**The electron affinity and ionisation energy of films with (100) faces that contain fluorine**

The table below gives the electron affinity and ionisation energy of 7 films with (100) faces that contain fluorine. All values come from HSE06 calculations carried out in VASP 6.6.1. The crystal structures used here come from an earlier relaxation with PBEsol.

| crystal | crystal structure | film | electron affinity (eV) | ionisation energy (eV) |
|---|---|---|---|---|
| KGaF4(100) | I-4m2 | 3.7 Å | 2.80 | 9.467 |
| Cs3H3Br2F4(100) | – | 9 Å, Br at the surface | 1.84 | 7.130 |
| BaIF(100) | P4/nmm | 11.5 Å | 1.30 | 5.810 |
| SrZnAsF(100) | – | 8 Å, As at the surface | 2.27 | 4.027 |
| BaZnAsF(100) | P4/nmm | 8.4 Å | 2.23 | 4.014 |
| Cs2IF(100) | P4/mbm | 17.4 Å | 0.77 | 3.933 |
| Sr2Zn2BiAsF2(100) | – | 8 Å, Bi at the surface | 2.37 | 3.072 |

- KGaF4(100) shows the highest ionisation energy in the table (9.467 eV), while Sr2Zn2BiAsF2(100) shows the lowest (3.072 eV).
- We find no clear connection between the ionisation energy and the electron affinity of these crystals.
- For the 3 crystals that contain zinc, the ionisation energy averages 3.704 eV. The remaining crystals average 6.585 eV.